Table of defect formation energy, maximum shift of a host atom and outward shift of the neighbours for point defects in crystals that contain titanium

Calculations with PET-OMat-S, run in UPET, provide the defect formation energy, maximum shift of a host atom and outward shift of the neighbours of the 12 point defects in crystals that contain titanium below.

```
crystal,crystal structure,defect,defect formation energy (eV),max. shift of a host atom (Å),mean outward shift of neighbours (Å)
Ti4Pt4SiGe3,Amm2,"Ge vacancy (site 2 of 2), cell of 23 atoms",3.5,0.03,0.022
TiNbSi4,Amm2,"Nb-on-Ti antisite, cell of 30 atoms",0.4,0.04,0.030
TiTaCN,P4/mmm,"C-on-N antisite, cell of 32 atoms",0.8,0.05,-0.042
Hf2Ti2C3N,R3m,"C vacancy (site 3 of 3), cell of 31 atoms",1.4,0.09,0.073
TiMo3N4,P6_3/mmc,"Ti vacancy, cell of 31 atoms",4.2,0.13,0.047
ZrTi3Si3Ge,Pm,"Ti vacancy (site 1 of 3), cell of 31 atoms",2.8,0.13,-0.057
TiAl6W,C2/m,"Al vacancy (next to 8 Al, 3 Ti and 1 W), cell of 23 atoms",1.9,0.13,-0.038
Ti5Te4,I4/m,"Te vacancy, cell of 26 atoms",3.6,0.18,-0.061
TiCrC2,R-3m,"Ti vacancy, cell of 27 atoms",5.1,0.20,0.000
Ti3TaSi4,Pmmm,"Si-on-Ta antisite, cell of 32 atoms",0.9,0.23,0.008
TiNbRu2O8,Cmm2,"Ru vacancy (site 1 of 2), cell of 23 atoms",3.0,0.27,0.153
TiPbSb2,R3m,"Pb vacancy, cell of 27 atoms",0.8,0.72,-0.398
```

In these crystals, the maximum shift of a host atom does not follow the outward shift of the neighbours in any clear way. At 0.72 Å, the maximum shift of a host atom of the Pb vacancy in TiPbSb2 is the largest in the table. The smallest maximum shift of a host atom belongs to the Ge vacancy in Ti4Pt4SiGe3, with 0.03 Å. The defect energies apply to neutral defects, with atoms exchanged with the pure elements.